# Point defects in crystals that contain carbon: outward shift of the neighbours and maximum shift of a host atom

The table lists the outward shift of the neighbours and maximum shift of a host atom of 7 point defects in crystals that contain carbon, which we calculate with PET-OMAD-S in UPET 0.3.1.

```
crystal	crystal structure	defect	mean outward shift of neighbours (Å)	max. shift of a host atom (Å)
HfTiC2	R-3m	Ti-on-Hf antisite, cell of 28 atoms	-0.05	0.052
Ti2CN	R-3m	N-on-C antisite, cell of 28 atoms	0.01	0.014
Zr3NbC4	R-3m	Zr vacancy (site 2 of 2), cell of 31 atoms	0.08	0.076
Zr4HfCN4	R-3m	N vacancy (next to 3 Hf and 3 Zr), cell of 29 atoms	0.06	0.065
Ti3NbC2	Imm2	Ti vacancy (site 3 of 3), cell of 23 atoms	0.07	0.077
WC	WC type	W vacancy, cell of 35 atoms	0.07	0.092
Zr2CS	P6_3/mmc	Zr vacancy, cell of 31 atoms	0.10	0.101
```

The maximum shift of a host atom reaches its maximum for the Zr vacancy in Zr2CS (0.101 Å) and its minimum for the N-on-C antisite in Ti2CN (0.014 Å). Crystals with a larger maximum shift of a host atom mostly have a larger outward shift of the neighbours as well.

One exception involves the W vacancy in WC and the Zr vacancy in Zr3NbC4. The maximum shift of a host atom of the W vacancy in WC is larger (0.092 Å against 0.076 Å), but its outward shift of the neighbours is smaller (0.07 Å against 0.08 Å). For the 3 crystals that contain titanium, the mean maximum shift of a host atom is 0.048 Å, while the remaining crystals average 0.084 Å.